I ran PET-OMat-S calculations in UPET 0.3.1 for 8 crystals of space group C2/m, and the table gives the resulting shear modulus, formation energy and bulk modulus. The mean atomic mass did not need a calculation and simply followed from the chemical formula.

\begin{tabular}{lrrrr}
\hline
crystal & shear modulus (GPa) & formation energy (eV/atom) & bulk modulus (GPa) & mean atomic mass (u) \\
\hline
MgAl3B8 & 118 & -0.0738 & 183 & 16 \\
TiTaAl2C4 & 111 & -0.1359 & 211 & 41 \\
Ni2CuRu2 & 98 & 0.1366 & 204 & 77 \\
Fe6Co & 84 & -0.0126 & 143 & 56 \\
Al3Cu3Ru4 & 69 & -0.1559 & 180 & 68 \\
Ni5Ag2 & 43 & 0.1949 & 153 & 73 \\
Mg2CdC3N6 & 33 & -0.4733 & 90 & 23 \\
Co5Si3Ge2 & 24 & -0.2490 & 158 & 52 \\
\hline
\end{tabular}

In terms of shear modulus, MgAl3B8 was at the top with 118 GPa and Co5Si3Ge2 at the bottom with 24 GPa. Crystals with a higher shear modulus mostly had a higher bulk modulus as well.

This did not hold for Fe6Co compared with Co5Si3Ge2. With a higher shear modulus of 84 GPa against 24 GPa, Fe6Co still had a lower bulk modulus, 143 GPa against 158 GPa. I split the table into the 3 crystals that contain aluminium and the remainder. The mean shear modulus was 99 GPa for the first group and 56 GPa for the second.